For 8 crystals that contain antimony, the longitudinal speed of sound, bulk modulus and volume per atom listed here come from calculations with PBE, carried out in Quantum ESPRESSO.

```
crystal    structure  longitudinal speed of sound (km/s)  bulk modulus (GPa)  volume per atom (Å³)
InAlSb2        P-4m2                               3.922                42.7                33.030
AlSb        wurtzite                               4.607                49.0                30.065
Al2SbP         P-4m2                               5.711                62.8                25.142
Al4SbAsP2        R3m                               6.072                66.2                23.633
MoSb       CsCl type                               5.294               161.8                18.341
SiSb2O7       P6_3/m                               4.298                48.4                15.234
PbSbAsO6        P312                               5.018               100.1                14.345
Li2TaSbO6         R3                               6.505               135.8                10.745
```

There is a general trend linking the two properties. Crystals whose longitudinal speed of sound is higher mostly have a bulk modulus that is higher too. The trend does not always hold. Al2SbP has a higher longitudinal speed of sound than PbSbAsO6 (5.711 km/s against 5.018 km/s), yet its bulk modulus is lower: 62.8 GPa compared with 100.1 GPa.